Results for crystals of space group P-3m1: density of states near the Fermi level and Fermi velocity

The values of density of states near the Fermi level and Fermi velocity shown here for 8 crystals of space group P-3m1 were obtained from calculations with rSCAN, run in VASP. All crystals were first relaxed with PBEsol, and the calculations were then performed on the relaxed structures. The mean atomic mass in the table comes from the formula of each crystal rather than from the calculations.

| crystal | mean atomic mass (u) | DOS within 0.2 eV of the Fermi level (states/eV per atom) | mean Fermi velocity (×10⁵ m/s) |
|---|---|---|---|
| ZnCoTe2 | 95 | 0.716 | 4.202 |
| CrAgTe2 | 104 | 0.266 | 4.317 |
| CrCuTe2 | 93 | 0.282 | 4.567 |
| CrAuTe2 | 126 | 0.338 | 5.583 |
| WMoN2 | 77 | 0.420 | 7.622 |
| NiCuSb2 | 91 | 0.342 | 7.878 |
| CuPdSb2 | 103 | 0.373 | 8.095 |
| CuPtSb2 | 126 | 0.320 | 8.213 |

Among these crystals, CuPtSb2 has the highest Fermi velocity, 8.213 ×10⁵ m/s, and ZnCoTe2 has the lowest, 4.202 ×10⁵ m/s. Knowing the Fermi velocity of a crystal in this set says little about its mean atomic mass. No consistent trend in Fermi velocity appears in the series CrCuTe2 4.567 ×10⁵ m/s, CrAgTe2 4.317 ×10⁵ m/s, CrAuTe2 5.583 ×10⁵ m/s, although only one element changes, each time to the next member of its group. With Fermi velocities of 8.095 ×10⁵ m/s and 8.213 ×10⁵ m/s, CuPdSb2 and CuPtSb2 are almost alike in this respect, but the mean atomic mass is 103 u for CuPdSb2 and 126 u for CuPtSb2.